I calculated the maximum zone-centre phonon frequency without LO shift, mean nearest-neighbour distance, Young's modulus and transverse speed of sound of 15 crystals of space group Cm that contain oxygen with SevenNet-l3i5, using SevenNet, and the table lists the results.

| crystal | max. phonon at Γ, no LO shift (cm⁻¹) | mean nearest-neighbour distance (Å) | Young's modulus (GPa) | transverse speed of sound (km/s) |
|---|---|---|---|---|
| Ca2MgCd2HgO6 | 483.22 | 2.195 | 65.1 | 2.07 |
| Zn2GaIn3O8 | 660.29 | 2.029 | 135.4 | 2.85 |
| In2SiGeO7 | 1030.55 | 1.774 | 134.4 | 3.12 |
| MgCd2Cu2HgO6 | 483.63 | 2.068 | 49.5 | 1.65 |
| Zn4CdSnO6 | 493.05 | 2.038 | 56.8 | 1.87 |
| ZnCdSn2O6 | 622.20 | 2.054 | 74.5 | 2.19 |
| MgZnAl4O8 | 745.66 | 1.909 | 177.8 | 4.15 |
| Zn4CdCuO6 | 513.24 | 2.010 | 74.0 | 2.17 |
| CaZn4CdO6 | 544.39 | 2.030 | 74.3 | 2.31 |
| Y2SiGeO7 | 980.60 | 1.796 | 134.7 | 3.47 |
| ZnSiO3 | 945.45 | 1.755 | 82.6 | 2.70 |
| LuAlGa2O6 | 768.12 | 1.873 | 166.2 | 3.22 |
| ZrHfPb2O6 | 682.84 | 2.127 | 138.0 | 2.47 |
| TaNbAl2O8 | 918.41 | 1.882 | 189.5 | 3.72 |
| ZrHfGe2O8 | 840.31 | 1.884 | 140.6 | 3.00 |

I find the highest Young's modulus for TaNbAl2O8 and the lowest for MgCd2Cu2HgO6, at 189.5 GPa and 49.5 GPa respectively. A higher Young's modulus mostly goes with a higher transverse speed of sound in this table. The transverse speed of sound of ZrHfPb2O6 is lower than that of In2SiGeO7 (2.47 km/s against 3.12 km/s), even though ZrHfPb2O6 has the higher Young's modulus (138.0 GPa against 134.4 GPa). Likewise, ZrHfGe2O8 runs against the tendency when set beside Y2SiGeO7: its Young's modulus is higher (140.6 GPa against 134.7 GPa), while its transverse speed of sound is lower (3.00 km/s against 3.47 km/s).

Some of these crystals exist only on paper, and calculations like these do not show whether all of them can be made.